### Crystals that contain zinc: Debye temperature, Poisson's ratio and mean nearest-neighbour distance

Below are the Debye temperature, Poisson's ratio and mean nearest-neighbour distance of 13 crystals that contain zinc, as calculated using PBE in the unnamed plane-wave code.

| crystal | elastic Debye temperature (K) | Poisson's ratio | mean nearest-neighbour distance (Å) |
|---|---|---|---|
| MgZn2O3 (P3m1) | 443.63 | 0.3447 | 1.9958 |
| ZnSiO3 (Ibam) | 419.50 | 0.3880 | 1.7001 |
| ZnO (P6_3mc) | 397.89 | 0.3555 | 1.9992 |
| Li4Zn4As3P (P-43m) | 397.55 | 0.1969 | 2.5360 |
| ZnCdGe2O6 (R3) | 393.64 | 0.2940 | 1.9299 |
| Zn2Ge2As3P (C2) | 334.47 | 0.2377 | 2.4152 |
| ZnCdO2 (P3m1) | 288.10 | 0.3832 | 2.0438 |
| ZnAlGaSe4 (I-4) | 258.32 | 0.2375 | 2.4410 |
| Zn2TeSe (R3m) | 238.48 | 0.2861 | 2.5325 |
| La4MgZn3 (Im-3m) | 219.34 | 0.2672 | 3.3001 |
| MgZnTe2 (P4/mmm) | 219.32 | 0.3113 | 2.9348 |
| MgZn2CdTe4 (P-4m2) | 190.68 | 0.3111 | 2.7290 |
| ZnCd2HgSe4 (Cm) | 184.56 | 0.3388 | 2.5852 |

- A higher Debye temperature tends to go with a smaller mean nearest-neighbour distance, although not in every case.
- This does not hold for every pair. Li4Zn4As3P has the higher Debye temperature (397.55 K against 288.10 K for ZnCdO2), yet its mean nearest-neighbour distance is larger: 2.5360 Å against 2.0438 Å.
- Another exception concerns La4MgZn3 and ZnCd2HgSe4. Although La4MgZn3 has the higher Debye temperature of the two, 219.34 K as opposed to 184.56 K, its mean nearest-neighbour distance of 3.3001 Å is larger than the 2.5852 Å found for ZnCd2HgSe4.
- At the top of the range for mean nearest-neighbour distance is La4MgZn3, with 3.3001 Å. At the bottom is ZnSiO3, with 1.7001 Å.

These results say nothing about whether every crystal listed can be synthesised. Some are known only from calculation.